Surface energy and electron affinity for a set of films with (100) faces

The surface energy and electron affinity of 15 films with (100) faces were calculated with Quantum ESPRESSO at the PBE level and are collected in the table.

```json
[
  {"crystal": "ZnCd2Te3(100)", "crystal structure": "I-4m2", "film": "4.6 Å", "surface energy (J/m²)": 0.17, "electron affinity (eV)": 3.4},
  {"crystal": "ScB2N3(100)", "crystal structure": "C2/m", "film": "10.6 Å", "surface energy (J/m²)": 0.25, "electron affinity (eV)": 4.2},
  {"crystal": "Zn4BeSe5(100)", "crystal structure": "I-4m2", "film": "7.9 Å", "surface energy (J/m²)": 0.32, "electron affinity (eV)": 3.7},
  {"crystal": "BaClF(100)", "crystal structure": "P4/nmm", "film": "11.1 Å", "surface energy (J/m²)": 0.39, "electron affinity (eV)": 1.2},
  {"crystal": "KMgAs(100)", "crystal structure": "P4/nmm", "film": "9.2 Å", "surface energy (J/m²)": 0.49, "electron affinity (eV)": 2.6},
  {"crystal": "Zr2SiSnO8(100)", "crystal structure": "I-4m2", "film": "6.8 Å", "surface energy (J/m²)": 0.50, "electron affinity (eV)": 4.8},
  {"crystal": "Al3Ga2Sb4As(100)", "crystal structure": "Imm2", "film": "6.5 Å", "surface energy (J/m²)": 0.55, "electron affinity (eV)": 4.7},
  {"crystal": "Al2GaAs2P(100)", "crystal structure": "I-4m2", "film": "4.0 Å", "surface energy (J/m²)": 0.57, "electron affinity (eV)": 3.7},
  {"crystal": "Ga5SbP4(100)", "crystal structure": "Imm2", "film": "8.0 Å", "surface energy (J/m²)": 0.61, "electron affinity (eV)": 4.0},
  {"crystal": "TiO2(100)", "crystal structure": "rutile", "film": "11.6 Å", "surface energy (J/m²)": 0.63, "electron affinity (eV)": 5.5},
  {"crystal": "ZrGeO4(100)", "crystal structure": "I-4m2", "film": "5.8 Å", "surface energy (J/m²)": 0.66, "electron affinity (eV)": 3.8},
  {"crystal": "AlGa4P5(100)", "crystal structure": "I-4m2", "film": "7.8 Å", "surface energy (J/m²)": 0.77, "electron affinity (eV)": 4.1},
  {"crystal": "ZrTiO4(100)", "crystal structure": "C2/m", "film": "15.4 Å", "surface energy (J/m²)": 1.05, "electron affinity (eV)": 4.1},
  {"crystal": "Al2O3(100)", "crystal structure": "Pbcn", "film": "3.5 Å", "surface energy (J/m²)": 1.43, "electron affinity (eV)": 3.1},
  {"crystal": "YScInN3(100)", "crystal structure": "Imm2", "film": "10.0 Å", "surface energy (J/m²)": 1.98, "electron affinity (eV)": 3.8}
]
```

The highest surface energy belongs to YScInN3(100) (1.98 J/m²), the lowest surface energy to ZnCd2Te3(100) (0.17 J/m²). We see no obvious link between electron affinity and surface energy in this set.